For 15 crystals of space group P-4, we calculate the band gap, mean nearest-neighbour distance and density with PBE, running the calculations in VASP, and collect the results in the table below. Unlike the other columns, the mean atomic mass needs no calculation beyond the formula itself.

```
crystal,band gap (eV),mean nearest-neighbour distance (Å),density (g/cm³),mean atomic mass (u)
Si3GeO8,5.027,1.6417,2.51,23.74
TiSi3O8,4.322,1.6444,2.03,21.68
Si3SnO8,3.769,1.6608,2.72,27.58
NaLiI6O16,3.072,1.8922,4.46,43.64
Al4Ga3InN8,2.272,1.9346,4.85,34.00
Na6SbPS8,1.792,2.4797,2.47,34.20
Al3Ga3In2N8,1.626,1.9604,5.33,39.49
Na6AsPSe8,0.727,2.5706,3.57,54.73
AlGa3In4N8,0.482,2.0132,6.15,50.47
Pd8SbI,0.000,2.6085,10.32,110.00
Pt8PI,0.000,2.4380,16.94,171.85
InTlCu2Se2S2,0.000,2.4232,5.73,83.54
AlGa3As4N8,0.000,1.9280,5.22,40.49
Pd8PI,0.000,2.4088,10.12,100.92
In2CuAgSe2S2,0.000,2.4568,5.12,77.89
```

Pd8SbI has the largest mean nearest-neighbour distance in the table, 2.6085 Å, while Si3GeO8 has the smallest, 1.6417 Å. Where the mean nearest-neighbour distance is larger, the mean atomic mass tends to be higher too. The trend does not hold for Na6SbPS8 and AlGa3In4N8. The mean nearest-neighbour distance of Na6SbPS8 (2.4797 Å) exceeds that of AlGa3In4N8 (2.0132 Å), while the mean atomic mass of Na6SbPS8 (34.20 u) is lower than the 50.47 u of AlGa3In4N8.